**Films with (311) faces: calculated mean nearest-neighbour distance and work function**

The mean nearest-neighbour distance and work function of 6 films with (311) faces are listed below. They were computed with SIESTA 5.4.2, using PBE.

```
crystal	crystal structure	film	mean nearest-neighbour distance (Å)	work function (eV)
In(311)	fcc	10.1 Å	3.202	3.653
Au2Ge3Sn(311)	–	8 Å, Sn at the surface	2.679	4.188
InAu2Ge3(311)	–	8 Å, In at the surface	2.663	4.069
AuGe2(311)	–	8 Å, Ge at the surface	2.651	4.335
AlAu2Ge3(311)	–	8 Å, Al at the surface	2.635	4.250
Ni(311)	fcc	9.5 Å	2.426	4.205
```

The work function ranges from 3.653 eV for In(311) to 4.335 eV for AuGe2(311). Most crystals with a larger mean nearest-neighbour distance have a smaller work function. The rule is not strict. The tendency fails for AuGe2(311) and Ni(311). Of the two, AuGe2(311) has the larger mean nearest-neighbour distance, with 2.651 Å against 2.426 Å. But the work function of AuGe2(311) is larger: 4.335 eV against 4.205 eV.